Calculated c-axis lattice thermal conductivity at 300 K and mean nearest-neighbour distance for crystals that contain phosphorus

Using VASP at the r2SCAN level, we have calculated the c-axis lattice thermal conductivity at 300 K and mean nearest-neighbour distance of 17 crystals that contain phosphorus, and the table below sets them side by side. The mean atomic mass in the table is not a result of the calculations but follows directly from the formula.

```
crystal,c-axis lattice thermal conductivity at 300 K (W/(m K)),mean atomic mass (u),mean nearest-neighbour distance (Å)
CsCd4P3 (P4/mmm),0,84.4,2.800
K2Mg2SbP (P4mm),1,46.6,2.994
NaMgP (P4/nmm),2,26.1,2.690
CsZnP (P-6m2),2,76.4,2.828
In3BiP2 (I-4m2),4,102.6,2.640
AlTlAsP (R3m),14,84.3,2.482
Al3Ga2As3P2 (R3m),23,50.7,2.400
In3P2N (I-4m2),24,70.1,2.388
Ga2InAsP2 (I-4m2),28,65.2,2.424
Al3InP4 (I-42m),28,40.0,2.389
AlGa2As2P (P3m1),30,57.9,2.409
InSiP (R3m),30,58.0,2.422
AlInAsP (R3m),34,61.9,2.464
GaAlP2 (P-4m2),45,39.7,2.365
AlGaAsP (R3m),46,50.7,2.389
AlP (P4_2/mnm),70,29.0,2.352
AlSiP (R3m),73,28.7,2.335
```

The c-axis lattice thermal conductivity at 300 K ranges from 0 W/(m K) for CsCd4P3 up to 73 W/(m K) for AlSiP. In most cases, a crystal with a higher c-axis lattice thermal conductivity at 300 K has a smaller mean nearest-neighbour distance, though this should be read as a tendency rather than a strict rule. The tendency does not hold for AlInAsP and In3P2N. With a higher c-axis lattice thermal conductivity at 300 K (34 W/(m K) against 24 W/(m K)), AlInAsP still has a larger mean nearest-neighbour distance (2.464 Å against 2.388 Å). Along AlGaAsP 46 W/(m K), AlInAsP 34 W/(m K), AlTlAsP 14 W/(m K), where only one element changes and it descends its group, the c-axis lattice thermal conductivity at 300 K decreases at every step. The 9 crystals that contain aluminium have a mean c-axis lattice thermal conductivity at 300 K of 40 W/(m K), while the remaining ones average 11 W/(m K).